The table holds calculated minimum direct gap and effective electron mass of 7 crystals that contain silver. Method: PW91. Program: GPAW. The structures used here come from a relaxation with PBE. That step came first. The column for mean atomic mass is not a result of the calculations. It is taken from the formula.

| crystal | minimum direct gap (eV) | mean atomic mass (u) | electron mass (mₑ) |
|---|---|---|---|
| SrAgAsS3 (Cc) | 2.07 | 61.10 | 0.7 |
| AgHgAsS3 (Cc) | 1.28 | 79.93 | 0.6 |
| RbAgS (I4/mmm) | 1.96 | 75.13 | 0.5 |
| RbAgSe (I4/mmm) | 1.82 | 90.77 | 0.4 |
| Ag4SeS (Amm2) | 0.73 | 90.42 | 0.3 |
| LiAg3Br2Cl2 (P4mm) | 2.38 | 70.16 | 0.3 |
| CuAgBr2 (P3m1) | 0.39 | 82.81 | 0.1 |

- Crystals with a higher mean atomic mass mostly have a smaller minimum direct gap.
- RbAgSe does not follow this. Its mean atomic mass is higher than that of CuAgBr2, 90.77 u against 82.81 u. Yet its minimum direct gap is larger: 1.82 eV against 0.39 eV.
- Compare RbAgSe and Ag4SeS. The mean atomic mass is 90.77 u and 90.42 u, nearly equal. The minimum direct gap is 1.82 eV and 0.73 eV, clearly different.